Calculated lattice parameter a, density of states near the Fermi level and density of crystals of space group P3m1

We calculated the lattice parameter a, density of states near the Fermi level and density of 10 crystals of space group P3m1 with PBE+D3(BJ), using GPAW 26.7.0, and collected the results in the table below.

```
crystal,a (Å),DOS within 0.2 eV of the Fermi level (states/eV per atom),density (g/cm³)
TaMoTe3S,3.4710,0.62,8.307
NbMoTe2Se2,3.4512,0.57,7.451
TaSbS4,3.4937,0.55,5.731
HfTaSe3S,3.5475,0.42,7.966
MoSnTeS3,3.3047,0.42,5.723
VWTeS3,3.2431,0.42,6.913
TaSn2Se3S3,3.6237,0.24,6.176
Zr2Te2SeS,3.7702,0.22,5.925
Ti3SeS5,3.3793,0.21,3.850
AlGaCO,3.3294,0.08,4.319
```

The density of states near the Fermi level is highest for TaMoTe3S (0.62 states/eV per atom) and lowest for AlGaCO (0.08 states/eV per atom). Crystals with a higher density of states near the Fermi level tend to have a higher density as well, though not in every case. One exception is TaSbS4 compared with HfTaSe3S: TaSbS4 has the higher density of states near the Fermi level of the two (0.55 states/eV per atom against 0.42 states/eV per atom), yet its density is lower (5.731 g/cm³ against 7.966 g/cm³). If we take only the 3 crystals that contain molybdenum, the mean density of states near the Fermi level is 0.54 states/eV per atom. For the rest it is 0.31 states/eV per atom.

These results do not tell us which of the crystals can be made. Some of them exist only on paper.